The table below gives minimum direct gaps for 6 crystals that contain tin, calculated with DD-PBE0 using VASP 6.6.1. The structures used here are not relaxed with the same method. They were relaxed earlier with r2SCAN. Keep in mind that the mean atomic mass is fixed by the formula alone and is not a calculated result.

| crystal | structure | minimum direct gap (eV) | mean atomic mass (u) |
|---|---|---|---|
| Mg2GeSnO6 | R3 | 6.26 | 34 |
| SnO2 | I4_1/amd | 4.42 | 50 |
| SrCaSn2O6 | P4/mmm | 3.94 | 46 |
| SnO2 | Pbca | 3.49 | 50 |
| SnO2 | rutile | 3.18 | 50 |
| Mg2GeSnS6 | R3 | 2.07 | 43 |

Mg2GeSnO6 has the largest minimum direct gap in the table, at 6.26 eV. The smallest minimum direct gap belongs to Mg2GeSnS6, at 2.07 eV. We see no clear connection between the minimum direct gap and the mean atomic mass of these crystals.